## Band gaps of crystals that contain iodine

Here you will find calculated values of the band gaps for 6 crystals that contain iodine. The calculations were done with vdW-DF-cx in Quantum ESPRESSO 7.5. Structural relaxation was done beforehand with rev-vdW-DF2, and the values here were calculated on those structures. The column with the mean atomic mass is derived from the formula of each crystal rather than calculated.

```
crystal	structure	band gap (eV)	mean atomic mass (u)
ScInAsI	P-6m2	0.00	90
Al2PI	P-6m2	0.00	53
PbI2	P6_3mc	2.17	154
Ca3SnI8	P3m1	2.10	105
ScInBiI	P-6m2	0.00	124
PbIBr	R3m	2.38	138
```

In most cases, a crystal whose band gap is larger also has a mean atomic mass that is higher, although there are exceptions. Compare Ca3SnI8 with ScInBiI. Although Ca3SnI8 has the larger band gap (2.10 eV, against 0.00 eV for ScInBiI), its mean atomic mass of 105 u is lower than the 124 u of ScInBiI.